## Calculated maximum atomic spin moment and density of states near the Fermi level of point defects in crystals that contain cobalt

For 10 point defects in crystals that contain cobalt, the maximum atomic spin moment and density of states near the Fermi level were calculated with r2SCAN in VASP. The results follow. All structures had been relaxed with PBEsol before these calculations.

| crystal | crystal structure | defect | max. spin moment of an atom (μB) | DOS within 0.4 eV of the Fermi level (states/eV per atom) |
|---|---|---|---|---|
| SrCo2As2 | I4/mmm | Co vacancy, cell of 24 atoms | 0.787 | 0.599 |
| YCo4B | P6/mmm | Hf-doped, cell of 36 atoms | 1.762 | 0.794 |
| AlCoCu2 | P4mm | Pt-doped, cell of 32 atoms | 1.059 | 0.550 |
| TiTaCoRu | P4mm | 25% Ni | 1.563 | 0.580 |
| LaCo2P2 | I4/mmm | La vacancy, cell of 24 atoms | 0.527 | 0.620 |
| Al4CoNiRh2 | P4/mmm | Al vacancy, cell of 31 atoms | 0.642 | 0.348 |
| CoSi | CsCl type | 6.25% In | 0.879 | 0.523 |
| FeCo | CsCl type | Rh-doped, cell of 32 atoms | 2.999 | 0.458 |
| Co3Ir2 | P-6m2 | 25% Ni | 2.036 | 0.887 |
| CoO | R-3m | Co vacancy, cell of 27 atoms | 2.596 | 0.418 |

The maximum atomic spin moment and the density of states near the Fermi level show no evident connection here. No crystal in the table exceeds the density of states near the Fermi level of Co3Ir2 with 25% Ni, which is 0.887 states/eV per atom. None falls below that of the Al vacancy in Al4CoNiRh2, which is 0.348 states/eV per atom.